Computed elastic constant C13, elastic constant C44, volume per atom and band gap of crystals of two elements

For 10 crystals of two elements, we calculated the elastic constant C13, elastic constant C44, volume per atom and band gap with PW91, using SIESTA. The results are collected in the table.

```
crystal  structure  C13 (GPa)  C44 (GPa)  volume per atom (Å³)  band gap (eV)
SiSn          P3m1         25         34                28.300           0.29
SrGa2       P6/mmm         17         25                26.433           0.00
LaGa2       P6/mmm         34         52                24.271           0.00
YGa2        P6/mmm         38         52                21.235           0.00
GaP       wurtzite         31         42                21.233           1.28
AlP       wurtzite         39         37                21.159           1.97
HfO2      I4_1/amd        137         19                14.257           4.33
BP        wurtzite         23        129                12.038           1.25
CrSi2       P6_422         96        144                12.021           0.34
WN         WC type        259        106                10.427           0.00
```

On the whole, the volume per atom falls as the elastic constant C13 rises: where the elastic constant C13 is higher, the volume per atom is mostly smaller. Not every pair fits. Take YGa2 (elastic constant C13 38 GPa, volume per atom 21.235 Å³) and BP (elastic constant C13 23 GPa, volume per atom 12.038 Å³): YGa2 has the higher elastic constant C13, yet its volume per atom is larger. On average, the elastic constant C13 is 30 GPa for the 4 crystals that contain gallium. For the remaining crystals it is 96 GPa.